Table of electron affinity, band gap and ionisation energy for sheets that contain oxygen

Below are the electron affinity, band gap and ionisation energy of 7 sheets that contain oxygen. They were calculated with HSE06@PBE. The program was GPAW. The crystal structures had been relaxed beforehand with a different method, r2SCAN+D3(BJ).

| crystal | form | electron affinity (eV) | band gap (eV) | ionisation energy (eV) |
|---|---|---|---|---|
| AsPO4 | single layer | 3.69 | 6.37 | 10.07 |
| ZrMo2O8 | 2 layers | 4.96 | 5.03 | 9.99 |
| CdMoTeO6 | single layer | 4.19 | 4.68 | 8.87 |
| AlHO2 | 2 layers | 0.94 | 6.03 | 6.97 |
| Sb2S2O | single layer | 3.11 | 2.74 | 5.85 |
| SnO | 3 layers | 3.05 | 2.53 | 5.58 |
| ZnH2O2 | 3 layers | 1.13 | 4.22 | 5.35 |

The largest band gap belongs to AsPO4. The smallest band gap belongs to SnO. Crystals with a higher ionisation energy mostly have a larger band gap as well. ZrMo2O8 and AlHO2 go against this tendency. The ionisation energy of ZrMo2O8 is higher, at 9.99 eV against 6.97 eV. Yet its band gap is smaller, at 5.03 eV against 6.03 eV.